Below you find the change in volume per atom, maximum gap near the Fermi level and distance to the site's neighbours of 13 point defects in crystals that contain aluminium. None of these values were measured. They were calculated with PBE in VASP 6.6.1.

| crystal | crystal structure | defect | change in volume (%) | max. gap near the Fermi level (eV) | mean distance to neighbours (Å) |
|---|---|---|---|---|---|
| AlIn2P3 | P3m1 | Te-doped, cell of 24 atoms | 3.673 | 0.9 | 2.86 |
| Al6GaAs7 | R3m | Pb-doped, cell of 42 atoms | 2.080 | 0.6 | 2.79 |
| Al2Ga3Sb5 | Cm | 11.1% Mg | 0.762 | 0.4 | 2.78 |
| AlIn2As2P | Cm | 25% Si | 0.752 | 0.3 | 2.55 |
| Sc2AlN3 | I4/mmm | 6.67% Se | 8.467 | 0.6 | 2.50 |
| ScAl2InN4 | R3m | S-doped, cell of 32 atoms | 4.131 | 1.3 | 2.40 |
| Sc3Al2N5 | R-3m | Cd-doped, cell of 40 atoms | 2.597 | 0.5 | 2.28 |
| Sc2Al2InN5 | R3m | 6.67% O | −0.007 | 1.4 | 2.24 |
| Ga3AlN4 | Pm | 16.7% Sn | 6.144 | 1.4 | 2.13 |
| VAlO4 | I-4m2 | Zn-doped, cell of 30 atoms | 3.231 | 0.7 | 2.09 |
| GaAlN2 | P3m1 | 25% Zn | 0.364 | 2.0 | 2.01 |
| Al2GaInO6 | R3 | 8.33% N | 1.083 | 1.5 | 2.00 |
| RbKAl2Ge2O8 | P3 | 12.5% H | 6.263 | 2.0 | 1.97 |

There is a tendency in the table. Crystals with a larger maximum gap near the Fermi level generally show a smaller distance to the site's neighbours. It holds for most crystals, but not necessarily for all. Not every crystal follows this trend. Compare Te-doped AlIn2P3 with Cd-doped Sc3Al2N5. Te-doped AlIn2P3 has the larger maximum gap near the Fermi level of the two, 0.9 eV against 0.5 eV. Yet its distance to the site's neighbours is larger, 2.86 Å against 2.28 Å.